Density and volume per atom of crystals that contain indium

For 11 crystals that contain indium I calculated the density and volume per atom with revPBE, using SIESTA 5.4.2, and collected the results below. The mean atomic mass is simply taken from each formula and isn't part of the calculated results.

```
crystal     structure  mean atomic mass (u)  density (g/cm³)  volume per atom (Å³)
Ga3InO6            R3                  42.0            6.244                11.169
Al2GaInO6          Pm                  33.5            4.890                11.358
InN         rock salt                  64.4            7.923                13.499
AlGaIn2N4        P3m1                  47.8            5.701                13.922
InCu6Sn        P4/mmm                  76.9            8.450                15.103
InAu6Sn        P4/mmm                 176.9           14.826                19.815
InAg6Sn        P4/mmm                 110.1            9.133                20.016
In8CoCuPd2       P422                 104.5            8.184                21.199
InAuSn3            Cc                 133.6            8.141                27.247
InSn           P4/mmm                 116.8            6.644                29.183
LaInPb         I4_1md                 153.6            7.544                33.818
```

On the whole, mean atomic mass goes up with volume per atom: where the volume per atom is larger, the mean atomic mass tends to be higher too. Compare InSn and InAu6Sn: InSn has a volume per atom of 29.183 Å³ and InAu6Sn one of 19.815 Å³, so InSn has the larger volume per atom. Its mean atomic mass is lower, though: 116.8 u for InSn, 176.9 u for InAu6Sn. InAu6Sn and InAg6Sn have nearly the same volume per atom (19.815 Å³ and 20.016 Å³) but clearly different values of mean atomic mass: 176.9 u and 110.1 u.

revPBE usually gives volumes slightly larger than measured, so the densities come out slightly too low. Calculations like these don't tell us whether all of these crystals can actually be made. Some of them exist only on paper.